The following table gathers the change in volume per atom, distance to the site's neighbours and gap between filled and empty levels of 14 tellurium-doped crystals. All values come from calculations with rVV10, carried out in the unnamed plane-wave code.

| crystal | crystal structure | defect | change in volume (%) | mean distance to neighbours (Å) | gap between filled and empty levels (eV) |
|---|---|---|---|---|---|
| BiI | C2/m | Te-doped, cell of 24 atoms | -1.3 | 3.02 | 0.000 |
| TlI | Cmcm | Te-doped, cell of 24 atoms | -1.0 | 3.44 | 0.000 |
| SnS2 | CdI2 type | Te-doped, cell of 27 atoms | 1.0 | 2.71 | 0.842 |
| HfS2 | CdI2 type | Te-doped, cell of 27 atoms | 1.1 | 2.67 | 1.155 |
| Ga3Se2S | P3m1 | Te-doped, cell of 36 atoms | 1.4 | 2.66 | 0.349 |
| HfSe2 | CdI2 type | Te-doped, cell of 27 atoms | 1.4 | 2.82 | 0.604 |
| InSe | P-6m2 | Te-doped, cell of 32 atoms | 1.5 | 2.86 | 0.000 |
| GaSe | P6_3/mmc | Te-doped, cell of 32 atoms | 1.6 | 2.66 | 0.333 |
| HfSnSe2S2 | P3m1 | Te-doped, cell of 24 atoms | 1.9 | 2.90 | 0.217 |
| Al3Ga5Se4S4 | P3m1 | Te-doped, cell of 48 atoms | 1.9 | 2.67 | 0.542 |
| HfS3 | P2_1/m | Te-doped, cell of 32 atoms | 2.5 | 2.88 | 0.922 |
| GaS | P6_3/mmc | Te-doped, cell of 32 atoms | 3.1 | 2.63 | 0.975 |
| GeS2 | P4_2/nmc | Te-doped, cell of 24 atoms | 3.6 | 2.60 | 0.029 |
| CuSiO3 | Pmma | Te-doped, cell of 40 atoms | 5.8 | 2.06 | 0.000 |

If we separate out the 8 crystals that contain sulfur, their mean gap between filled and empty levels comes to 0.629 eV, compared with 0.156 eV for the others. Comparing the gap between filled and empty levels with the distance to the site's neighbours, we find no clear pattern connecting the two for these crystals.